**Maximum atomic spin moment and gap between filled and empty levels for phosphorus-doped crystals**

The table below lists 7 phosphorus-doped crystals with their maximum atomic spin moment and gap between filled and empty levels. All values were calculated with WC in SIESTA 5.4.2. We did not relax the structures with the same method. They had already been relaxed with PBEsol.

```json
[
  {"crystal": "SiO2", "crystal structure": "P4_2/mnm", "defect": "P-doped, cell of 24 atoms", "max. spin moment of an atom (μB)": 0.71, "gap between filled and empty levels (eV)": 0.803},
  {"crystal": "Hf2TiVO8", "crystal structure": "Pm", "defect": "P-doped, cell of 24 atoms", "max. spin moment of an atom (μB)": 0.86, "gap between filled and empty levels (eV)": 0.188},
  {"crystal": "Bi2SeO2", "crystal structure": "I4/mmm", "defect": "P-doped, cell of 25 atoms", "max. spin moment of an atom (μB)": 0.45, "gap between filled and empty levels (eV)": 0.000},
  {"crystal": "SnSiO4", "crystal structure": "C222_1", "defect": "P-doped, cell of 24 atoms", "max. spin moment of an atom (μB)": 0.76, "gap between filled and empty levels (eV)": 1.183},
  {"crystal": "ZnHgO2", "crystal structure": "P3m1", "defect": "P-doped, cell of 36 atoms", "max. spin moment of an atom (μB)": 0.32, "gap between filled and empty levels (eV)": 0.000},
  {"crystal": "NaCrS2", "crystal structure": "R-3m", "defect": "P-doped, −3% biaxial strain in the (0001) plane, cell of 28 atoms", "max. spin moment of an atom (μB)": 2.96, "gap between filled and empty levels (eV)": 0.000},
  {"crystal": "MgTa2O6", "crystal structure": "Pmn2_1", "defect": "P-doped, cell of 36 atoms", "max. spin moment of an atom (μB)": 0.53, "gap between filled and empty levels (eV)": 0.330}
]
```

We do not see any clear link between gap between filled and empty levels and maximum atomic spin moment for these crystals.